### A comparison of maximum shift of a host atom and outward shift of the neighbours for zirconium vacancies

The 12 zirconium vacancies in the table below are compared by their maximum shift of a host atom and outward shift of the neighbours, which were computed with the unnamed plane-wave code at the PBE level.

```
crystal,crystal structure,defect,max. shift of a host atom (Å),mean outward shift of neighbours (Å)
Zr3NbO8,Pmm2,"Zr vacancy (site 1 of 2), cell of 23 atoms",1.1,0.27
Zr3TiO8,I-42m,"Zr vacancy (8-fold site), cell of 23 atoms",0.5,0.22
ZrZnF6,Fm-3m,"Zr vacancy, cell of 31 atoms",0.2,0.21
Ba2ZrTiO6,Fm-3m,"Zr vacancy, cell of 39 atoms",0.1,0.12
Zr7HfN8,C2/m,"Zr vacancy (site 4 of 4), cell of 31 atoms",0.1,0.09
ZrN,rock salt,"Zr vacancy, cell of 53 atoms",0.1,0.08
Zr3Ta2C5,R-3m,"Zr vacancy (site 2 of 2), cell of 29 atoms",0.1,0.07
ZrHfNbN3,Imm2,"Zr vacancy, cell of 29 atoms",0.1,0.06
ZrGeTe4,Cmc2_1,"Zr vacancy, cell of 35 atoms",0.4,-0.01
Zr2TiSe6,–,"Zr vacancy, sheet, cell of 35 atoms",0.1,-0.03
ZrTe5,–,"Zr vacancy, sheet, cell of 35 atoms",0.6,-0.13
ZrPt3Si4,Pm,"Zr vacancy, cell of 31 atoms",0.4,-0.16
```

In this table, the maximum shift of a host atom and the outward shift of the neighbours do not seem to be related in any clear way.